Calculation setup: MACE-MPA-0, code MACE 0.3.16. The table gives elastic constant C13 and minimum optical phonon frequency for 11 crystals of space group P-3m1.

| crystal | C13 (GPa) | min. optical phonon at Γ (cm⁻¹) |
|---|---|---|
| Ti3C2N | 157.0 | 180.88 |
| VWC2 | 272.8 | 148.27 |
| NiRh2 | 148.8 | 102.34 |
| YAl2InO6 | 137.5 | 100.04 |
| Ba3ZrHf2O9 | 99.0 | 84.72 |
| Nb3CO2 | 192.0 | 68.48 |
| Y2PTe2O | 65.6 | 66.47 |
| PtRu5 | 144.5 | 63.51 |
| Co2PtSi6 | 137.0 | 60.95 |
| Ta3Cu2 | 127.0 | 60.55 |
| SrSi2Pb2 | 30.5 | 57.33 |

There is a positive tendency between minimum optical phonon frequency and elastic constant C13. Where the minimum optical phonon frequency is higher, the elastic constant C13 is mostly higher too. Compare Ba3ZrHf2O9 with PtRu5: minimum optical phonon frequency 84.72 cm⁻¹ against 63.51 cm⁻¹, so Ba3ZrHf2O9 has the higher minimum optical phonon frequency. Its elastic constant C13, 99.0 GPa, is still lower than the 144.5 GPa of PtRu5. A further exception is NiRh2 against Nb3CO2. NiRh2 has 102.34 cm⁻¹ for minimum optical phonon frequency and Nb3CO2 has 68.48 cm⁻¹, so NiRh2 has the higher minimum optical phonon frequency, while the elastic constant C13 of NiRh2 (148.8 GPa) is lower than that of Nb3CO2 (192.0 GPa). Of all entries, Ti3C2N has the highest minimum optical phonon frequency, at 180.88 cm⁻¹. SrSi2Pb2 has the lowest, at 57.33 cm⁻¹.